Calculations with SevenNet-l3i5 in SevenNet gave minimum optical phonon frequency, elastic constant C11, volume per atom and elastic constant C33 for 15 crystals of four elements. The table collects the results.

```
crystal      structure  min. optical phonon at Γ (cm⁻¹)  C11 (GPa)  volume per atom (Å³)  C33 (GPa)
HfTi2CN2         P-3m1                           117.19     412.83                10.622     407.61
TaNbVC3           P3m1                            93.87     519.90                10.676     452.96
CoNi2WO6            R3                            92.22     240.87                10.890     195.72
Ni3Pd3Si2Ge        P-6                            90.73     228.11                13.109     212.55
SrPbSb4O12       P-31m                            58.14     204.32                15.168      98.67
LiAg2AsO4        I-42m                            56.48      92.83                13.925     109.58
Nb4BPTe2         P-3m1                            54.54     153.40                18.345     245.34
YAlGa2N4           R3m                            43.20     281.47                10.607     417.85
AlInBiAs           R3m                            33.72      59.34                31.915      74.34
Nb4TlO5F        P4/mmm                            30.88     351.87                14.005     150.45
CdCu2SnO4        P-3m1                            27.29     120.56                15.176     226.69
Si7Ge4PbC4        P3m1                            21.52     106.28                16.697     129.00
Cs2TiI3Br3         R3m                            19.32      10.91                42.030      13.85
La6ZnSiC2       P4/mmm                           -36.34     105.83                27.640     110.25
BaSn2PbSe6      P4/mmm                           -56.56       6.55                29.225      97.44
```

- A larger volume per atom mostly goes with a lower minimum optical phonon frequency. This is a tendency, not a strict rule.
- Compare Ni3Pd3Si2Ge with YAlGa2N4. The volume per atom of Ni3Pd3Si2Ge is larger: 13.109 Å³ against 10.607 Å³. The minimum optical phonon frequency of Ni3Pd3Si2Ge is higher: 90.73 cm⁻¹ against 43.20 cm⁻¹.
- Another departure from the tendency involves Nb4BPTe2 and Nb4TlO5F. Of the two, Nb4BPTe2 has the larger volume per atom (18.345 Å³ versus 14.005 Å³). Its minimum optical phonon frequency is higher, however, with 54.54 cm⁻¹ versus 30.88 cm⁻¹ for Nb4TlO5F.
- Compare HfTi2CN2 and YAlGa2N4. Their volume per atom is almost equal: 10.622 Å³ and 10.607 Å³. Their minimum optical phonon frequency is not: 117.19 cm⁻¹ and 43.20 cm⁻¹.

Some phonon frequencies in the table may be negative. Each negative value represents an imaginary frequency. An imaginary frequency marks the structure as unstable in this form. Some crystals in this set exist only on paper. Calculations of this kind cannot tell which ones can be made.